### Density of states near the Fermi level, volume per atom and formation energy of crystals of three elements

Calculations with PBEsol in Quantum ESPRESSO gave density of states near the Fermi level, volume per atom and formation energy for 11 crystals of three elements, as tabulated below.

\begin{tabular}{lrrrr}
\hline
crystal & structure & DOS within 0.2 eV of the Fermi level (states/eV per atom) & volume per atom (Å³) & formation energy (eV/atom) \\
\hline
Hf4CN3 & Pm-3m & 0.26 & 11.58 & -1.757 \\
TiNbAl6 & P4/mmm & 0.29 & 15.58 & -0.422 \\
Zr4VC5 & R-3m & 0.31 & 11.88 & -0.789 \\
ScAu7Pt & Imm2 & 0.43 & 16.88 & -0.300 \\
SrZr3O6 & P4/mmm & 0.54 & 13.70 & -2.775 \\
MnCuP & P-62m & 0.68 & 11.35 & -0.208 \\
CrAlMo & I4mm & 0.88 & 13.75 & -0.096 \\
Cr3ReSi4 & R3 & 0.95 & 12.22 & -0.373 \\
Ti2ZnPt & P4/mmm & 0.98 & 15.10 & -0.535 \\
ZnRu2Ge & P4/mmm & 1.02 & 13.30 & -0.121 \\
ZrTiIr4 & F-43m & 1.08 & 16.03 & -0.521 \\
\hline
\end{tabular}

The data show no consistent pattern between volume per atom and density of states near the Fermi level.